# Computed Poisson's ratio, mean nearest-neighbour distance and elastic constant C11 across crystals of three elements

The table covers 13 crystals of three elements. Each row gives Poisson's ratio, mean nearest-neighbour distance and elastic constant C11 as calculated with PET-OMat-S+D3(BJ), using UPET.

```
crystal	structure	Poisson's ratio	mean nearest-neighbour distance (Å)	C11 (GPa)
Cd2HgTe3	I-4m2	0.3784	2.83	56.06
HgZnTe2	R3m	0.3325	2.71	66.74
SnSeS	P3m1	0.2639	2.66	112.81
Cd2TeS	P3m1	0.3847	2.61	65.03
In4As3P	R3m	0.2935	2.61	97.03
GaInSe2	P-3m1	0.2772	2.58	71.77
GaTlS2	P-6m2	0.2734	2.49	77.90
Si6GeSn5	P3m1	0.2083	2.48	94.52
Lu2ZnS4	spinel	0.3191	2.45	104.40
Ga5AsP4	I-4	0.2443	2.37	132.28
ScAlCl6	R3	0.2810	2.36	53.61
Y2Sc3N5	R-3m	0.1955	2.30	362.76
Li7VO6	R3	0.2608	1.88	178.82
```

I see a tendency for the Poisson's ratio to be lower in crystals whose elastic constant C11 is higher. HgZnTe2 and ScAlCl6 go against this: HgZnTe2 has the higher elastic constant C11 (66.74 GPa against 53.61 GPa), yet its Poisson's ratio is higher, 0.3325 against 0.2810. I find the same kind of exception when I compare SnSeS with Si6GeSn5. With 112.81 GPa against 94.52 GPa, SnSeS has the higher elastic constant C11, and still its Poisson's ratio is higher: 0.2639, where Si6GeSn5 gives 0.2083. The mean Poisson's ratio is 0.3652 among the crystals that contain tellurium (there are 3) and 0.2617 among the others. The Poisson's ratio ranges from 0.1955 for Y2Sc3N5 up to 0.3847 for Cd2TeS.